### Films with (010) faces that contain germanium: calculated minimum direct gap, ionisation energy and electron affinity

In the table below are the minimum direct gap, ionisation energy and electron affinity of 15 films with (010) faces that contain germanium. These values were not taken from elsewhere but calculated by us with HSE06@PBE in GPAW. All calculations start from structures that had previously been relaxed with PBE.

```
crystal              crystal structure                     film  minimum direct gap (eV)  ionisation energy (eV)  electron affinity (eV)
SiGeN2O(010)                        Cc                    5.7 Å                    3.343                     7.2                   3.966
GeSn2Te2Se(010)                 P2_1/m                    6.5 Å                    1.139                     4.8                   3.899
Si7Ge(010)                        Cmm2         19.0 Å, H-capped                    1.209                     4.7                   3.698
Si3Ge(010)                        Imm2          6.4 Å, H-capped                    1.765                     5.0                   3.485
GeSnTeS(010)                        Cm                    8.4 Å                    1.473                     5.0                   3.709
SiGe5(010)                        Imm2          6.1 Å, H-capped                    2.113                     5.1                   3.216
Ba6SiGeI4(010)                    Fdd2                    7.1 Å                    0.992                     2.8                   1.833
Ge2SnTe3(010)                       Cm                    8.6 Å                    1.023                     4.9                   3.919
Ge3TeSeS(010)                       Cm                    8.0 Å                    1.368                     5.2                   4.033
Ga2SiGeO7(010)                      Cm                    4.1 Å                    2.126                     7.5                   5.365
K6Au6Ge3Te4Se8(010)                  –  10 Å, Te at the surface                    2.067                     5.6                   3.561
Ge2Sn2Te3Se(010)                    Cm                    4.3 Å                    1.284                     4.9                   3.688
Ge4SnTe4S(010)                      Cm                    4.2 Å                    1.364                     5.0                   3.704
Si2Ge(010)                        Imm2         17.7 Å, H-capped                    1.447                     4.9                   3.485
Ge5Te4S(010)                        Cm                    6.2 Å                    1.078                     5.2                   4.126
```

Of all the entries, SiGeN2O(010) shows the largest minimum direct gap, namely 3.343 eV, and Ba6SiGeI4(010) the smallest, namely 0.992 eV. There is a general tendency for the minimum direct gap to be larger where the ionisation energy is higher, even if not every crystal follows it. Against this trend, Ge5Te4S(010) combines a higher ionisation energy than Si2Ge(010) (5.2 eV versus 4.9 eV) with a minimum direct gap that is smaller (1.078 eV versus 1.447 eV). SiGe5(010) and Ge5Te4S(010) have almost the same ionisation energy (5.1 eV and 5.2 eV), yet their minimum direct gap differs clearly, at 2.113 eV and 1.078 eV.